We calculate minimum direct gaps for 14 crystals that contain oxygen with rVV10, running VASP, and list the results below. We take structures that were relaxed beforehand with PBE, not with the method of these calculations. Mean atomic mass needs no calculation. The formula fixes it.

| crystal | mean atomic mass (u) | minimum direct gap (eV) |
|---|---|---|
| ZnCdGe2O4 (Cm) | 48 | 1.367 |
| ZrCdB2O6 (R-3) | 32 | 4.241 |
| Na2PtO2 (Immm) | 55 | 1.831 |
| Ba2ZrTiO6 (Pmm2) | 51 | 2.739 |
| TiO2 (P4_2/nmc) | 27 | 2.514 |
| Rb2SnO2 (P2_12_12_1) | 64 | 2.081 |
| NbAlO4 (P-4m2) | 31 | 2.169 |
| PbTiO3 (I4/m) | 61 | 2.361 |
| PbTiO3 (P4mm) | 61 | 2.792 |
| Mg2ZnCdO4 (Cm) | 36 | 1.247 |
| ZrTiPb2O6 (Pmm2) | 65 | 2.375 |
| GeO2 (rutile) | 35 | 1.095 |
| Ti2N2O (Cmc2_1) | 28 | 2.113 |
| HfO2 (P4_2/nmc) | 70 | 4.584 |

For this set, knowing the mean atomic mass tells us little about the minimum direct gap. For the minimum direct gap, HfO2 leads the table with 4.584 eV, and GeO2 comes last with 1.095 eV. For the 3 entries that contain zirconium, the mean minimum direct gap comes to 3.118 eV. The other entries give 2.196 eV.